Crystals that contain tellurium compared by density, volume per atom and formation energy

Calculations with PET-OMat-S in UPET 0.3.1 supplied the density, volume per atom and formation energy for the 18 crystals that contain tellurium listed here.

| crystal | structure | density (g/cm³) | volume per atom (Å³) | formation energy (eV/atom) |
|---|---|---|---|---|
| Mg5Te2S3 | I-4m2 | 2.9 | 27.14 | −1.1659 |
| KNaTe | Pnma | 3.0 | 34.89 | −1.0167 |
| Na2AlGaTe4 | Pc | 3.9 | 35.12 | −0.6463 |
| Mg4TeSe3 | Pm-3m | 4.3 | 22.46 | −1.0873 |
| MgBe3Te4 | P-43m | 4.6 | 25.59 | −0.4355 |
| ZnBeTeS | Cm | 4.6 | 21.15 | −0.6109 |
| Zn4TeSe2S | Ama2 | 5.0 | 24.14 | −0.6508 |
| Mg3ZnTe4 | Pm-3m | 5.1 | 26.15 | −0.6422 |
| Be3HgTe2S2 | P3m1 | 5.3 | 21.50 | −0.4098 |
| BeCu2GeTeSe3 | P1 | 5.4 | 22.08 | −0.3150 |
| AlGaAg2Te4 | I-4 | 5.4 | 31.59 | −0.3304 |
| Zn2Pb2TeS3 | P3m1 | 5.5 | 29.01 | −0.4685 |
| MgSnTe2 | R-3m | 5.5 | 29.92 | −0.5417 |
| Ge6SnTe6Se | Cm | 5.8 | 28.51 | −0.1414 |
| Cd2TeS | R-3m | 6.4 | 24.76 | −0.3526 |
| FeTeS | Pmn2_1 | 6.9 | 17.39 | −0.2738 |
| TaVTe5Se3 | P1 | 6.9 | 26.53 | −0.3183 |
| Ta4InTe4Se4 | F-43m | 7.9 | 26.89 | −0.5601 |

Of all the entries, Ta4InTe4Se4 shows the highest density and Mg5Te2S3 the lowest: 7.9 g/cm³ against 2.9 g/cm³. Read row by row, the table suggests that the density mostly follows the formation energy upward. The tendency does not hold everywhere. For BeCu2GeTeSe3, the formation energy is −0.3150 eV/atom, above the −0.5601 eV/atom of Ta4InTe4Se4, but the density of BeCu2GeTeSe3, 5.4 g/cm³, is lower than that of Ta4InTe4Se4, 7.9 g/cm³.